# Gap between filled and empty levels and defect formation energy of point defects in crystals that contain tin

For 10 point defects in crystals that contain tin, the gap between filled and empty levels and defect formation energy were calculated with r2SCAN using VASP. The results are collected in the following table.

```
crystal     crystal structure                                            defect  gap between filled and empty levels (eV)  defect formation energy (eV)
SiGeSn2                 P-4m2               Si-on-Ge antisite, cell of 32 atoms                                      0.27                          0.22
SnPb5Te4S2                 Pm  S-on-Te antisite (site 1 of 4), cell of 24 atoms                                      0.69                         -0.20
ZrHf2SnO8               I-42m                 Sn interstitial, cell of 25 atoms                                      1.01                          9.80
SnPb6Se6S                 R3m        Pb vacancy (site 4 of 6), cell of 41 atoms                                      0.00                          1.89
ZrSnS4                   Imma                  H interstitial, cell of 25 atoms                                      0.00                          0.14
SnSiO4                 C222_1                  O interstitial, cell of 25 atoms                                      3.13                          1.58
BeCdSn2As4              I-42m                      Be vacancy, cell of 31 atoms                                      0.00                          2.23
PtSn3SeS7                 R3m               Pt-on-Sn antisite, cell of 24 atoms                                      0.97                         -0.01
SrInSn               P6_3/mmc       Sr vacancy (next to 6 Sn), cell of 35 atoms                                      0.00                          2.70
Nb2FePtSn2              I-42d               Nb-on-Fe antisite, cell of 24 atoms                                      0.00                          3.28
```

Comparing the columns for defect formation energy and gap between filled and empty levels reveals no consistent trend. The defect energies are given for neutral defects, with atoms exchanged with the pure elements.